# Density and volume per atom across crystals that contain oxygen

Let me start with what is in the table: 19 crystals that contain oxygen and their density and volume per atom, each value from a UPET calculation with PET-OMAD-S.

| crystal | structure | density (g/cm³) | volume per atom (Å³) |
|---|---|---|---|
| ZrHf3O8 | Pmmm | 9.82 | 10.64 |
| ZrHfSnO6 | P3m1 | 8.28 | 10.80 |
| WSiO4 | Cmmm | 8.14 | 9.38 |
| HfTiO4 | Pc | 7.53 | 10.67 |
| BaTi2PbO6 | Amm2 | 7.08 | 12.57 |
| Sr2LiReO6 | Fm-3m | 6.48 | 11.90 |
| ZnGeO3 | R3c | 6.47 | 9.55 |
| Zr3NbO8 | I4/mmm | 6.43 | 10.64 |
| Y2AgO4 | I4/mmm | 6.36 | 13.04 |
| ZnO | zinc blende | 5.73 | 11.79 |
| NbAlO4 | C2/c | 5.40 | 9.43 |
| SnO2 | P3_221 | 5.06 | 16.48 |
| SnO2 | P3_121 | 5.06 | 16.48 |
| Ge2N2O | Cmc2_1 | 4.55 | 13.82 |
| Nb2MoO8 | Cmm2 | 4.43 | 13.96 |
| Sr2Nb2O7 | C2/m | 4.06 | 17.57 |
| Ca4Se3O | Pm-3m | 3.76 | 22.84 |
| AlBO3 | R-3c | 3.59 | 7.94 |
| Li2O | rutile | 1.77 | 9.34 |

Knowing the density of one of these crystals wouldn't let us guess its volume per atom with any confidence. So here is the rule: take the mean atomic mass in u, divide by the volume per atom in Å³, and multiply by 1.6605. That gives the density in g/cm³. If we look down the density column, ZrHf3O8 has the highest density, 9.82 g/cm³, while Li2O has the lowest density, 1.77 g/cm³. Split the table into the 3 crystals that contain hafnium and the others, and the mean density is 8.54 g/cm³ for the first group and 5.27 g/cm³ for the second.